I calculated the shear modulus, Debye temperature and lattice parameter a of 14 crystals with the wurtzite structure with PET-OMat-S, using UPET, and the table lists the results.

| crystal | shear modulus (GPa) | elastic Debye temperature (K) | a (Å) |
|---|---|---|---|
| SiSn | 34.7 | 307 | 4.2860 |
| ZnS | 34.8 | 360 | 3.8491 |
| FeSe | 3.6 | 102 | 3.9048 |
| InAs | 24.9 | 232 | 4.3723 |
| InN | 55.6 | 381 | 3.5812 |
| AlN | 123.1 | 930 | 3.1303 |
| GaN | 117.2 | 645 | 3.2186 |
| CdS | 17.4 | 220 | 4.2063 |
| GaAs | 37.9 | 314 | 4.0568 |
| BeSe | 54.7 | 458 | 3.6534 |
| WN | 91.9 | 379 | 2.9340 |
| SiGe | 51.9 | 434 | 3.9491 |
| HgS | 16.0 | 167 | 4.2468 |
| MnSe | 16.6 | 223 | 4.1993 |

On the whole, the shear modulus is higher where the Debye temperature is higher. BeSe has a higher Debye temperature than WN (458 K against 379 K), yet its shear modulus is lower: 54.7 GPa against 91.9 GPa. The highest shear modulus in the table belongs to AlN (123.1 GPa), the lowest to FeSe (3.6 GPa). A mean shear modulus of 97.0 GPa for the 4 crystals that contain nitrogen stands against a mean of 29.2 GPa for all others. In the series ZnS 34.8 GPa, CdS 17.4 GPa, HgS 16.0 GPa a single element is replaced by the next one down its group each time, and each replacement lowers the shear modulus.